**Table of longitudinal speed of sound, bulk modulus, shear modulus and volume per atom for crystals of two elements**

For 7 crystals of two elements, the longitudinal speed of sound, bulk modulus, shear modulus and volume per atom were computed with SevenNet-l3i5+D3(BJ) using SevenNet 0.13.0, and the results are collected in the following table.

\begin{tabular}{lrrrrr}
\hline
crystal & structure & longitudinal speed of sound (km/s) & bulk modulus (GPa) & shear modulus (GPa) & volume per atom (Å³) \\
\hline
HfO2 & Pca2\_1 & 5.87 & 217 & 109 & 11.09 \\
SiO2 & P3\_221 & 5.94 & 37 & 42 & 12.62 \\
BAs & zinc blende & 6.30 & 130 & 59 & 13.59 \\
ZnS & P6\_3mc & 5.27 & 76 & 29 & 19.51 \\
HfO2 & fluorite & 6.14 & 259 & 112 & 10.74 \\
SiC & zinc blende & 10.75 & 208 & 125 & 10.27 \\
GaAs & wurtzite & 4.36 & 63 & 27 & 22.89 \\
\hline
\end{tabular}

The bulk moduli roughly follow the shear moduli, with the higher bulk moduli found mostly among the crystals of higher shear modulus. Compare SiO2 and ZnS: the shear modulus is higher for SiO2 (42 GPa against 29 GPa), whereas the bulk modulus of SiO2 is lower (37 GPa against 76 GPa). This does not follow the tendency. The lowest bulk modulus was calculated for SiO2, 37 GPa, whereas HfO2 (fluorite) reaches the highest bulk modulus in the set, 259 GPa.